**Band gap, electron affinity and ionisation energy across films with (110) faces that contain nitrogen**

I ran PBE calculations in Quantum ESPRESSO on 7 films with (110) faces that contain nitrogen, and the table below collects their band gap, electron affinity and ionisation energy. Before these calculations, all structures were relaxed with PBEsol.

| crystal | crystal structure | film | band gap (eV) | electron affinity (eV) | ionisation energy (eV) |
|---|---|---|---|---|---|
| GaIn2N3(110) | – | 11 Å, Ga at the surface | 0.4 | 5.102 | 5.50 |
| Si4SbN3O2(110) | – | 9 Å, Sb at the surface | 0.7 | 4.246 | 4.93 |
| Al3P2N(110) | – | 12 Å, N at the surface | 0.6 | 4.206 | 4.80 |
| AlN(110) | – | 9 Å, Al at the surface | 1.1 | 3.479 | 4.53 |
| GaAlN2(110) | P4/mmm | 4.1 Å | 1.1 | 3.248 | 4.38 |
| YSc4N5(110) | C2/m | 9.1 Å | 0.6 | 2.805 | 3.43 |
| YSc2N3(110) | I4/mmm | 4.6 Å | 0.4 | 2.515 | 2.88 |

I find the highest ionisation energy for GaIn2N3(110) (5.50 eV) and the lowest for YSc2N3(110) (2.88 eV). The sequence by electron affinity matches the sequence by ionisation energy entry for entry.